## Computed maximum atomic spin moment and band gap on the k-point mesh of selected crystals of space group Imma

This table lists the maximum atomic spin moment and band gap on the k-point mesh of 7 crystals of space group Imma, calculated with r2SCAN in VASP. The geometries used here were obtained from an earlier relaxation with PBE+U. A gap below 0.1 eV counts as zero.

```
crystal    max. spin moment of an atom (μB)  gap on the k-point mesh (eV)
CsVInF5                                1.86                          0.00
MnCrCuO4                               4.23                          0.11
CsCo2F5                                2.75                          0.62
CrAgSnO4                               2.93                          0.84
GaTl2FeF7                              3.69                          1.08
MnGaTl2F7                              4.63                          2.42
RbMnAlF6                               4.63                          3.60
```

Values of the band gap on the k-point mesh lie between 0.00 eV, for CsVInF5, and 3.60 eV, for RbMnAlF6. Across the table, the band gap on the k-point mesh mostly rises with the maximum atomic spin moment, though not in every case. One case that departs from this is MnCrCuO4, whose maximum atomic spin moment of 4.23 μB exceeds the 2.93 μB of CrAgSnO4, while its band gap on the k-point mesh of 0.11 eV is smaller than the 0.84 eV of CrAgSnO4. Averaged over the 3 crystals that contain manganese, the band gap on the k-point mesh is 2.04 eV, while the remaining crystals average 0.64 eV.